Crystals of space group Cm: minimum direct gap and effective hole mass

Using CP2K 2026.2 with PBEsol, the minimum direct gap and effective hole mass were calculated for 12 crystals of space group Cm, and the results are collected in the table below.

\begin{tabular}{lrr}
\hline
crystal & minimum direct gap (eV) & hole mass (mₑ) \\
\hline
LaY2Al3O9 & 2.1 & 4.1 \\
TaNb2VO10 & 1.0 & 2.9 \\
LuScTa2O8 & 3.7 & 2.6 \\
ScIn3O6 & 1.7 & 2.3 \\
Rb3TaNb2O9 & 2.6 & 1.8 \\
Pt2Sn2SeS7 & 0.8 & 0.7 \\
AlGa4InN6 & 1.5 & 0.5 \\
Ga5InN6 & 1.2 & 0.4 \\
B4Sb2AsP & 0.9 & 0.2 \\
AlGaInP3 & 1.5 & 0.2 \\
AlGaIn2N4 & 0.5 & 0.2 \\
Al2Ga2InAs5 & 0.5 & 0.1 \\
\hline
\end{tabular}

Taking only the 3 crystals that contain tantalum, the mean minimum direct gap comes out as 2.4 eV, compared with 1.2 eV for the remaining ones. On the whole, the effective hole mass tends to be larger where the minimum direct gap is larger. AlGaInP3 departs from this tendency: its minimum direct gap is larger than that of Pt2Sn2SeS7 (1.5 eV against 0.8 eV), yet its effective hole mass is smaller (0.2 mₑ against 0.7 mₑ). It should be kept in mind that these calculations cannot tell whether every one of these crystals can be made. Some of them exist only on paper.